For 7 crystals that contain germanium, the Poisson's ratio, Debye temperature and maximum zone-centre phonon frequency without LO shift were calculated with PET-MAD-S 1.6 using UPET 0.3.1, and the results are collected in the table below.

| crystal | structure | Poisson's ratio | elastic Debye temperature (K) | max. phonon at Γ, no LO shift (cm⁻¹) |
|---|---|---|---|---|
| TiVSiGe | Pm | 0.337 | 399.1 | 369.48 |
| CsNaGeCl6 | F-43m | 0.284 | 197.2 | 310.62 |
| Ge5Pb | P2_1 | 0.258 | 234.9 | 252.88 |
| Ti2V2Si3Ge | Pm | 0.256 | 561.1 | 479.94 |
| Ge2SnTe2Se | P-3m1 | 0.244 | 238.6 | 153.71 |
| W2SiGe | P-6m2 | 0.232 | 445.1 | 451.69 |
| ZrWGe4 | P2 | 0.213 | 401.8 | 262.18 |

Sorting the table by maximum zone-centre phonon frequency without LO shift shows the Debye temperature generally increasing as well, with some exceptions. CsNaGeCl6 and Ge2SnTe2Se go against this tendency. CsNaGeCl6 has the higher maximum zone-centre phonon frequency without LO shift (310.62 cm⁻¹ against 153.71 cm⁻¹), yet its Debye temperature is lower (197.2 K against 238.6 K). Averaged over the 3 crystals that contain silicon, the maximum zone-centre phonon frequency without LO shift is 433.70 cm⁻¹. The remaining crystals average 244.85 cm⁻¹.